We calculate the minimum direct gaps of 13 crystals that contain bromine with r2SCAN+D3(BJ), using GPAW, and collect the results below. The crystal structures come from an earlier relaxation with PBE+D3(BJ). The calculations do not produce the mean atomic mass. The formula determines it.

| crystal | mean atomic mass (u) | minimum direct gap (eV) |
|---|---|---|
| LiBiBr4 (C2/m) | 89.26 | 2.9 |
| BiBrO (P4/nmm) | 101.63 | 2.7 |
| BrF3 (Cmc2_1) | 34.22 | 2.7 |
| Pb2I3Br (P3m1) | 145.83 | 2.6 |
| LiAsBr4 (C2/m) | 66.91 | 2.4 |
| Bi2IBrO2 (P4mm) | 109.46 | 2.4 |
| Sn2I3Br (P3m1) | 116.34 | 2.0 |
| CdHgI2Br2 (P-4m2) | 121.10 | 1.6 |
| SiPBr (Ima2) | 46.32 | 1.5 |
| As2IBrO2 (P4mm) | 64.77 | 1.5 |
| In2IBrO2 (P4mm) | 78.07 | 1.0 |
| AlAuBr4 (Cmmm) | 90.59 | 0.7 |
| GaCuBr4 (P2/m) | 75.48 | 0.5 |

These results do not tie the minimum direct gap to the mean atomic mass in any consistent way. LiBiBr4 has the largest minimum direct gap in the table, at 2.9 eV, and GaCuBr4 the smallest, at 0.5 eV. Splitting the table, the 3 crystals that contain bismuth give a mean minimum direct gap of 2.7 eV, the remaining ones 1.6 eV. Calculations of this kind do not show whether all of these crystals can be made, and some of them exist only on paper.